The following 11 crystals that contain sodium are listed with their band gap and density, as calculated in VASP 6.6.1 with rSCAN.

<table>
<tr><th>crystal</th><th>structure</th><th>band gap (eV)</th><th>density (g/cm³)</th></tr>
<tr><td>Na2AlGaO4</td><td>C2/m</td><td>4.71</td><td>4.398</td></tr>
<tr><td>NaLiTa2O6</td><td>Cmmm</td><td>2.82</td><td>6.985</td></tr>
<tr><td>NaLaTi2O6</td><td>Fm-3m</td><td>2.21</td><td>5.041</td></tr>
<tr><td>Ba2NaClO6</td><td>Fm-3m</td><td>1.43</td><td>5.513</td></tr>
<tr><td>Ba2NaBrO6</td><td>Fm-3m</td><td>1.42</td><td>5.766</td></tr>
<tr><td>Na2Cd3Te4</td><td>P-43m</td><td>1.31</td><td>4.769</td></tr>
<tr><td>NaSbTe2</td><td>R-3m</td><td>0.94</td><td>5.219</td></tr>
<tr><td>NaLi2LaSb2</td><td>P-3m1</td><td>0.55</td><td>4.704</td></tr>
<tr><td>NaFeAs</td><td>P4/nmm</td><td>0.00</td><td>4.965</td></tr>
<tr><td>NaCdO2</td><td>P4/mmm</td><td>0.00</td><td>5.757</td></tr>
<tr><td>NaPbO2</td><td>P4/mmm</td><td>0.00</td><td>7.943</td></tr>
</table>

In this table, band gap does not follow density in any clear way.